Crystals of space group I-4: elastic constant C44, bulk modulus and maximum zone-centre phonon frequency without LO shift

The table lists the elastic constant C44, bulk modulus and maximum zone-centre phonon frequency without LO shift of 11 crystals of space group I-4. All values were calculated with MACE-MPA-0 in MACE.

```
crystal     C44 (GPa)  bulk modulus (GPa)  max. phonon at Γ, no LO shift (cm⁻¹)
Ga4InSb5         33.8               47.41                                 198.5
Ga4InSb4P        36.0               49.34                                 321.6
AlPSe4           15.7               18.04                                 364.3
Li2CdSiSe4       19.5               31.99                                 369.8
VBeAg2Se4        18.8               48.57                                 392.8
NaCdAgSiS4       14.4               44.94                                 467.3
LiCdAgSiS4       21.5               44.68                                 471.1
AlPS4            22.2               24.29                                 487.2
ZrHfNbGeO8       37.6              197.29                                 666.6
YTaSi2O8         65.9              201.97                                 823.0
AlPO4            17.5               22.83                                1084.6
```

Crystals with a higher elastic constant C44 tend to have a higher bulk modulus as well. AlPS4 and VBeAg2Se4 go against this. Although AlPS4 has the higher elastic constant C44 of the two (22.2 GPa and 18.8 GPa), its bulk modulus of 24.29 GPa is lower than the 48.57 GPa of VBeAg2Se4. Of the crystals listed, 3 contain oxygen. Their mean bulk modulus is 140.70 GPa, while the remaining crystals average 38.66 GPa. In the series AlPO4 22.83 GPa, AlPS4 24.29 GPa, AlPSe4 18.04 GPa, one element moves down its group, but the bulk modulus neither rises nor falls all the way. The bulk modulus ranges from 18.04 GPa for AlPSe4 to 201.97 GPa for YTaSi2O8.